**Calculated volume per atom, net spin moment per atom and formation energy for crystals that contain titanium**

We calculate the volume per atom, net spin moment per atom and formation energy of 11 crystals that contain titanium with PBE+U, running VASP, and collect the results in this table. The mean atomic mass column needs only the formula of each crystal, not a calculation.

| crystal | structure | volume per atom (Å³) | mean atomic mass (u) | net moment per atom (μB) | formation energy (eV/atom) |
|---|---|---|---|---|---|
| GdTi3F15 | R3m | 13.5 | 31 | 0.4 | −3.807 |
| LiTi2MnF10 | Fdd2 | 14.2 | 25 | 0.3 | −3.508 |
| NaTi2NiF11 | C2/m | 13.0 | 26 | 0.1 | −3.357 |
| Ba4Ti2MnO10 | I4/mmm | 14.1 | 51 | 0.2 | −3.144 |
| Ti3VTl2O9 | C2/m | 14.7 | 50 | 0.1 | −2.803 |
| NaTi2V6O13 | P1 | 11.6 | 29 | 0.4 | −2.704 |
| NaTi2Cr6O13 | R-3 | 11.4 | 29 | 0.9 | −2.559 |
| LiTi2Mn6O13 | R-3 | 11.6 | 29 | 1.1 | −2.364 |
| TiMn5O8 | C2/m | 12.0 | 32 | 0.4 | −2.317 |
| Li4TiFe3O8 | C2/m | 9.5 | 23 | 0.4 | −2.260 |
| TiMnCo2O6 | R3 | 10.3 | 32 | 0.3 | −2.134 |

A larger volume per atom generally goes with a lower formation energy in this table. Ti3VTl2O9 and GdTi3F15 run against this tendency: Ti3VTl2O9 has the larger volume per atom (14.7 Å³ against 13.5 Å³), yet its formation energy is higher (−2.803 eV/atom against −3.807 eV/atom). For the 8 crystals that contain oxygen, the volume per atom averages 11.9 Å³, compared with 13.6 Å³ for the rest.